For 9 crystals that contain magnesium we ran rigid-ion Morse calculations in LAMMPS 22 Jul 2025. The table shows the resulting density and volume per atom. The mean atomic mass column is not computed by the method. It is fixed by the formula of each crystal.

| crystal | density (g/cm³) | volume per atom (Å³) | mean atomic mass (u) |
|---|---|---|---|
| MgZn3Si4O12 (C2) | 3.93 | 11.088 | 26 |
| BaSr2MgSi2O8 (P-3m1) | 4.55 | 13.595 | 37 |
| Mg3Zn4O7 (Cm) | 4.47 | 11.850 | 32 |
| Mg2ZrSnO6 (I4/m) | 4.75 | 12.389 | 35 |
| Mg2SiO4 (Pnma) | 3.15 | 10.585 | 20 |
| Mg3ZnO4 (C2/m) | 4.46 | 9.407 | 25 |
| MgZn4O5 (I-4) | 5.17 | 11.747 | 37 |
| MgAl2SnO6 (R32) | 5.09 | 9.561 | 29 |
| Mg2ZnO3 (P2_1/m) | 4.79 | 9.367 | 27 |

- Crystals with a larger volume per atom tend to have a higher mean atomic mass as well, though not in every case.
- The tendency does not hold for Mg2SiO4 and Mg2ZnO3. The volume per atom of Mg2SiO4 is 10.585 Å³ and that of Mg2ZnO3 is 9.367 Å³, but the mean atomic mass of Mg2SiO4 (20 u) is lower than that of Mg2ZnO3 (27 u).
- A further counterexample: MgZn3Si4O12 has a larger volume per atom than MgAl2SnO6 (11.088 Å³ and 9.561 Å³), yet the mean atomic mass of MgZn3Si4O12 is lower, at 26 u against 29 u for MgAl2SnO6.